Computed outward shift of the neighbours, maximum gap near the Fermi level and maximum shift of a host atom for silicon vacancies

With PBEsol in Quantum ESPRESSO 7.5, the outward shift of the neighbours, maximum gap near the Fermi level and maximum shift of a host atom were calculated for 14 silicon vacancies, and the table collects the results.

```
crystal     crystal structure                                      defect  mean outward shift of neighbours (Å)  max. gap near the Fermi level (eV)  max. shift of a host atom (Å)
Si5GeN8                   I-4  Si vacancy (site 2 of 2), cell of 27 atoms                                  0.18                               2.544                          0.228
Al2SiO5                   P-1  Si vacancy (site 1 of 2), cell of 31 atoms                                  0.16                               4.396                          0.234
Si2GeN4                    Cc  Si vacancy (site 2 of 2), cell of 27 atoms                                  0.17                               2.333                          0.265
Si3GeO8                    C2  Si vacancy (site 2 of 2), cell of 23 atoms                                 -0.24                               2.742                          0.937
SiC                  wurtzite                Si vacancy, cell of 47 atoms                                  0.15                               1.379                          0.164
SiPb2Se4               P2_1/c                Si vacancy, cell of 27 atoms                                  0.17                               0.859                          2.882
MgSiO3                    R3c                Si vacancy, cell of 39 atoms                                  0.19                               5.399                          0.285
SiGeO4                 C222_1                Si vacancy, cell of 23 atoms                                 -0.26                               2.256                          0.597
Si2Ge3SnN8               Imm2                Si vacancy, cell of 27 atoms                                  0.44                               1.896                          0.753
SnSiO4                P-42_1m                Si vacancy, cell of 23 atoms                                  0.14                               2.086                          0.411
ZrSiO4                   Imm2                Si vacancy, cell of 35 atoms                                 -0.27                               2.553                          1.946
Ge2SiN4                 I-42d                Si vacancy, cell of 27 atoms                                  0.06                               1.706                          0.130
Si2CO6                     C2                Si vacancy, cell of 35 atoms                                 -0.13                               4.889                          0.350
SiO2                     P2_1  Si vacancy (site 1 of 2), cell of 35 atoms                                 -0.22                               3.709                          0.901
```

The maximum gap near the Fermi level does not follow the outward shift of the neighbours in any clear way here. In the table, the largest maximum gap near the Fermi level belongs to the Si vacancy in MgSiO3 (5.399 eV) and the smallest maximum gap near the Fermi level to the Si vacancy in SiPb2Se4 (0.859 eV).